Using the unnamed code with HSE06, we computed the density, maximum zone-centre phonon frequency without LO shift and density of states near the Fermi level of 13 crystals of space group Cmmm, and the table reports the results.

```
crystal   density (g/cm³)  max. phonon at Γ, no LO shift (cm⁻¹)  DOS within 0.2 eV of the Fermi level (states/eV per atom)
Ba3Co               4.052                                   103                                                      0.556
Al7Ag               3.727                                   315                                                      0.290
Al3Rh5              9.246                                   375                                                      0.322
Al4Ni3Pt            8.003                                   377                                                      0.281
Ta2S5               4.979                                   407                                                      0.241
HfW2N              15.977                                   602                                                      0.507
HfTi2N              8.109                                   655                                                      0.283
Hf2NbN             11.746                                   668                                                      0.366
IrRuO4              9.583                                   737                                                      0.317
Zr3VC4              6.556                                   758                                                      0.232
IrWO4              11.166                                   805                                                      0.114
AlMoO4              5.309                                   886                                                      0.060
AlWO4               7.731                                   904                                                      0.056
```

The highest density of states near the Fermi level in the table belongs to Ba3Co (0.556 states/eV per atom), and the lowest to AlWO4 (0.056 states/eV per atom). Crystals with a higher maximum zone-centre phonon frequency without LO shift tend to have a lower density of states near the Fermi level, although the trend is not strict. Compared with Al7Ag, HfW2N has a higher maximum zone-centre phonon frequency without LO shift (602 cm⁻¹ versus 315 cm⁻¹) but a density of states near the Fermi level that is higher (0.507 states/eV per atom versus 0.290 states/eV per atom), contrary to the general tendency. The same kind of deviation appears for Hf2NbN relative to Al4Ni3Pt, since Hf2NbN combines a higher maximum zone-centre phonon frequency without LO shift (668 cm⁻¹, compared with 377 cm⁻¹) with a higher density of states near the Fermi level (0.366 states/eV per atom, compared with 0.281 states/eV per atom). The 4 crystals that contain oxygen have a mean density of states near the Fermi level of 0.137 states/eV per atom, the others one of 0.342 states/eV per atom.